Minimum optical phonon frequency, formation energy and Fermi velocity computed for crystals that contain magnesium

The table below lists the minimum optical phonon frequency, formation energy and Fermi velocity of 6 crystals that contain magnesium, all calculated with PBEsol in VASP.

| crystal | structure | min. optical phonon at Γ (cm⁻¹) | formation energy (eV/atom) | mean Fermi velocity (×10⁵ m/s) |
|---|---|---|---|---|
| MgPdO2 | R-3m | -142.11 | -1.2604 | 1.58 |
| LiMgAgSn | F-43m | 115.49 | -0.2997 | 8.92 |
| MgIr2Si | Heusler | 155.78 | -0.5598 | 3.21 |
| MgZn2Pd | Heusler | 136.51 | -0.3656 | 11.78 |
| MgNbPt2 | P4/mmm | 92.19 | -0.7639 | 6.05 |
| MgZnPd2 | Heusler | 132.40 | -0.6361 | 7.01 |

The formation energy and the Fermi velocity mostly move together in this table, with a higher formation energy usually meaning a higher Fermi velocity. The tendency does not hold for LiMgAgSn and MgZn2Pd. Although LiMgAgSn has a higher formation energy (-0.2997 eV/atom against -0.3656 eV/atom), its Fermi velocity (8.92 ×10⁵ m/s) is lower than that of MgZn2Pd (11.78 ×10⁵ m/s). In the phonon table, a negative frequency is how an imaginary frequency is listed. An imaginary frequency means that the structure is not stable in this form.